**Table of ionisation energy, electron affinity and band gap for films that contain sulfur**

For 13 films that contain sulfur, PBE calculations in CP2K yield the ionisation energy, electron affinity and band gap shown in the table. These calculations use structures previously relaxed with LDA.

```
crystal             crystal structure    film  ionisation energy (eV)  electron affinity (eV)  band gap (eV)
BaS(110)                    rock salt  13.3 Å                    3.69                    1.78          1.913
K2PtS2(010)                      Immm   6.9 Å                    3.85                    2.48          1.370
Cd5Te4S(11-20)                    R3m   4.5 Å                    5.06                    2.80          2.262
ZnS(11-20)                        R3m   5.6 Å                    6.10                    3.26          2.844
Zn5Se2S3(11-20)                   R3m   7.6 Å                    5.88                    3.41          2.471
AgGaS2(110)                     I-42d   4.0 Å                    6.20                    3.61          2.589
Zn3Cd2Se2S3(11-20)                R3m   5.9 Å                    5.91                    3.72          2.188
MgSnTeS(11-20)                    R3m  10.1 Å                    4.39                    3.80          0.589
Ga2S3(100)                       Imm2  12.6 Å                    5.95                    4.00          1.948
Zr2TeSO2(100)                    P2_1  11.6 Å                    5.22                    4.18          1.038
CdHgTeS(11-20)                   P3m1   8.7 Å                    5.36                    4.20          1.158
Pt3Se4S2(010)                      Cm   3.7 Å                    4.62                    4.41          0.206
IrSbS(110)                     Pmn2_1  12.1 Å                    4.98                    4.61          0.371
```

In general, where the ionisation energy is higher, the band gap is larger too. The trend fails for IrSbS(110) against BaS(110): IrSbS(110) leads in ionisation energy (4.98 eV against 3.69 eV), but its band gap is smaller (0.371 eV against 1.913 eV). With an ionisation energy of 5.06 eV for Cd5Te4S(11-20) and 4.98 eV for IrSbS(110), the two match closely, yet their band gaps differ clearly: 2.262 eV against 0.371 eV. ZnS(11-20) tops the table in band gap with 2.844 eV. Pt3Se4S2(010) sits at the bottom with 0.206 eV. Averaged over the 3 crystals that contain zinc, the band gap is 2.501 eV. The other crystals average 1.344 eV.